**Volume per atom and density for crystals that contain indium**

The table below lists the volume per atom and density of 10 crystals that contain indium, calculated at the PBE+D3 level with CP2K 2026.2. The mean atomic mass column comes from the formula alone and involves no calculation.

| crystal | structure | volume per atom (Å³) | density (g/cm³) | mean atomic mass (u) |
|---|---|---|---|---|
| Al3InN4 | Pm-3m | 9.764 | 5.35 | 31 |
| Ga4InN5 | I-4m2 | 12.494 | 6.16 | 46 |
| Ga3InAs3P | Pm | 24.116 | 4.99 | 72 |
| GaInAs2 | P3m1 | 26.350 | 5.27 | 84 |
| AlIn3As3P | P3m1 | 26.859 | 4.85 | 78 |
| In2BSb3 | Imm2 | 28.989 | 5.78 | 101 |
| In2Se3 | Pnma | 30.436 | 5.09 | 93 |
| In3Bi2Sb | Pmm2 | 30.499 | 8.02 | 147 |
| GaIn2Sb3 | I-4m2 | 33.791 | 5.44 | 111 |
| InTe | R3m | 36.519 | 5.51 | 121 |

The data suggest that the volume per atom is generally larger for crystals with a higher mean atomic mass. Compare GaInAs2 with AlIn3As3P: mean atomic mass 84 u against 78 u, volume per atom 26.350 Å³ against 26.859 Å³. Here the higher mean atomic mass comes with a smaller volume per atom, contrary to the tendency. At the top of the range for volume per atom is InTe, with 36.519 Å³. At the bottom is Al3InN4, with 9.764 Å³.